The maximum shift of a host atom, defect formation energy and density of states near the Fermi level of point defects in crystals that contain silicon from calculation

Collected below are the maximum shift of a host atom, defect formation energy and density of states near the Fermi level of 10 point defects in crystals that contain silicon, obtained from PBEsol calculations carried out with the unnamed plane-wave code.

\begin{tabular}{lrrrrr}
\hline
crystal & crystal structure & defect & max. shift of a host atom (Å) & defect formation energy (eV) & DOS within 0.4 eV of the Fermi level (states/eV per atom) \\
\hline
ThFe2Si2 & I4/mmm & Fe interstitial, cell of 26 atoms & 0.28 & 2.1 & 0.7 \\
Ti2NiPtSi2 & Pmn2\_1 & Pt-on-Ti antisite (11-fold site), cell of 24 atoms & 0.06 & 1.7 & 0.6 \\
Ti2MoSi2 & P4/mbm & Ti-on-Mo antisite, cell of 40 atoms & 0.02 & -0.4 & 0.5 \\
ZrHf3Ti4Si8 & Pm & Si vacancy (site 6 of 8), cell of 31 atoms & 0.09 & 2.8 & 0.5 \\
ZrTi3Si8 & Cm & Si vacancy (site 4 of 6), cell of 23 atoms & 0.12 & 1.7 & 0.3 \\
BaPtSi3 & I4mm & Si vacancy (5-fold site), cell of 24 atoms & 0.33 & 1.6 & 0.3 \\
SiGe7Sn2 & Cm & Ge vacancy (site 7 of 7), cell of 29 atoms & 0.51 & 2.5 & 0.3 \\
Pt2SiGe & Pmc2\_1 & Ge vacancy, cell of 31 atoms & 0.19 & 1.0 & 0.3 \\
Si4Ge3Sn4C5 & Pm & Si vacancy (site 2 of 4), cell of 31 atoms & 2.11 & 0.9 & 0.2 \\
Si7C & C2/m & Si vacancy (site 5 of 7), cell of 31 atoms & 2.07 & 2.1 & 0.2 \\
\hline
\end{tabular}

No clear relation between defect formation energy and density of states near the Fermi level emerges from this table. At the upper end of the defect formation energy values stands the Si vacancy in ZrHf3Ti4Si8 with 2.8 eV. The lower end is held by the Ti-on-Mo antisite in Ti2MoSi2, with −0.4 eV.